Density of states near the Fermi level and maximum atomic spin moment of point defects in crystals that contain palladium

The following table gathers 10 point defects in crystals that contain palladium. For each of them, the density of states near the Fermi level and maximum atomic spin moment were obtained by calculation with r2SCAN in VASP. All crystal structures were first relaxed with a different method, namely PBE, and then used in these calculations.

| crystal | crystal structure | defect | DOS within 0.4 eV of the Fermi level (states/eV per atom) | max. spin moment of an atom (μB) |
|---|---|---|---|---|
| Ni3Pd | P4/mmm | 25% Ag | 1.208 | 0.83 |
| Ni2Pd | I4/mmm | Au-doped, cell of 27 atoms | 1.111 | 0.87 |
| PdPt | P4/mmm | 25% Fe, −0.75% biaxial strain in the (001) plane | 1.051 | 3.56 |
| NiPd | R-3m | 25% Cd | 0.881 | 0.98 |
| Fe6PdPt | P4/mmm | Pb-doped, cell of 32 atoms | 0.877 | 3.02 |
| Co5Pd | P-6m2 | 20% Fe | 0.797 | 2.92 |
| Fe3Ni4Pd2Pt3 | Pmm2 | 25% Mn | 0.657 | 3.92 |
| MnFe2Ni7Pd2 | Pm | 14.3% Al | 0.586 | 3.81 |
| CdPd5Se | P4/mmm | Co-doped, cell of 28 atoms | 0.468 | 2.46 |
| MnPd | CsCl type | Pt-doped, cell of 32 atoms | 0.444 | 4.19 |

The maximum atomic spin moment spans a range from 0.83 μB for Ni3Pd with 25% Ag up to 4.19 μB for Pt-doped MnPd. Crystals with a higher density of states near the Fermi level tend to have a smaller maximum atomic spin moment, though the rule is not without exceptions.

One departure from the rule is found in PdPt with 25% Fe, whose density of states near the Fermi level of 1.051 states/eV per atom is higher than the 0.468 states/eV per atom of Co-doped CdPd5Se, while its maximum atomic spin moment of 3.56 μB is larger than the 2.46 μB of Co-doped CdPd5Se. If we separate the 3 crystals that contain iron from the rest, the mean maximum atomic spin moment is 3.58 μB in the first group and 2.26 μB in the second. The density of states near the Fermi level of NiPd with 25% Cd (0.881 states/eV per atom) is close to that of Pb-doped Fe6PdPt (0.877 states/eV per atom). Their maximum atomic spin moment, however, differs clearly, 0.98 μB against 3.02 μB.